All values below come from MACE-MPA-0 calculations in MACE and give the density, elastic constant C13, volume per atom and bulk modulus of 16 crystals of space group P4/mmm that contain gallium.

```
crystal    density (g/cm³)  C13 (GPa)  volume per atom (Å³)  bulk modulus (GPa)
GaAuTeSe              8.46         40                 23.23               66.18
NaGa6Pd               5.71         44                 19.90               49.75
Sc2GaCo               5.34         68                 17.00               87.68
Ta3GaRu2             13.77        149                 16.38              200.65
Sr2GaAgO4             5.43         51                 15.94               88.22
Ti2AlGa               5.02        102                 15.91              125.45
TiGa                  6.22         99                 15.71              122.24
RbHf2GaO6             6.81         52                 14.84              138.83
Ga2Fe                 7.32         67                 14.78               91.41
Ba2TaGaO6             7.46         93                 13.83              140.68
Sr2GaSbO6             5.96         81                 12.89              137.95
YGaN2                 6.04         99                 12.82              157.87
La2ScGaO6             6.37        100                 12.74              170.58
Ca2LiGaO4             3.70         24                 12.40               98.92
GaNi5P                8.01        147                 11.67              177.73
GaCo6PdN2             8.85        170                 10.47              221.96
```

Across the table, bulk moduli and elastic constants C13 mostly rise together. Compare RbHf2GaO6 with TiGa: the bulk modulus of RbHf2GaO6 is higher at 138.83 GPa (against 122.24 GPa), but its elastic constant C13 of 52 GPa is lower than the 99 GPa of TiGa. Ba2TaGaO6 and Ti2AlGa likewise go against the tendency. The bulk modulus of Ba2TaGaO6 is higher (140.68 GPa against 125.45 GPa), while its elastic constant C13 is lower (93 GPa against 102 GPa for Ti2AlGa). The highest elastic constant C13 belongs to GaCo6PdN2 (170 GPa), the lowest to Ca2LiGaO4 (24 GPa).